### Calculated volume per atom, shear modulus, Debye temperature and Poisson's ratio of crystals that contain platinum

Below are 9 crystals that contain platinum with their volume per atom, shear modulus, Debye temperature and Poisson's ratio. All values were calculated with MACE-MPA-0 using MACE.

| crystal | volume per atom (Å³) | shear modulus (GPa) | elastic Debye temperature (K) | Poisson's ratio |
|---|---|---|---|---|
| Cs2PtH6 (Fm-3m) | 20.1 | 8 | 166.6 | 0.31 |
| Pt3P2Se2 (I2_13) | 22.9 | 18 | 174.4 | 0.39 |
| PdPtS2 (Pmm2) | 19.2 | 26 | 226.4 | 0.39 |
| MnFePdPt (Cmmm) | 14.6 | 63 | 316.3 | 0.32 |
| CoPd2Pt (Cm) | 14.6 | 73 | 319.4 | 0.33 |
| Al3NiPtRu (P4mm) | 13.4 | 76 | 409.0 | 0.32 |
| Co2CuPt (Cm) | 12.6 | 82 | 367.4 | 0.31 |
| Fe2Co3Pt3 (P4mm) | 13.3 | 94 | 368.0 | 0.31 |
| CoNiPt2 (I4/mmm) | 13.5 | 99 | 352.4 | 0.32 |

The largest volume per atom in the table belongs to Pt3P2Se2, at 22.9 Å³, and the smallest volume per atom belongs to Co2CuPt, at 12.6 Å³. In most cases, the crystals with a larger volume per atom show a lower Debye temperature. Al3NiPtRu doesn't follow this tendency: its volume per atom is larger than that of Co2CuPt (13.4 Å³ against 12.6 Å³), yet its Debye temperature is higher (409.0 K against 367.4 K). The mean volume per atom is 13.5 Å³ across the 4 crystals that contain cobalt, compared with 18.0 Å³ across the others.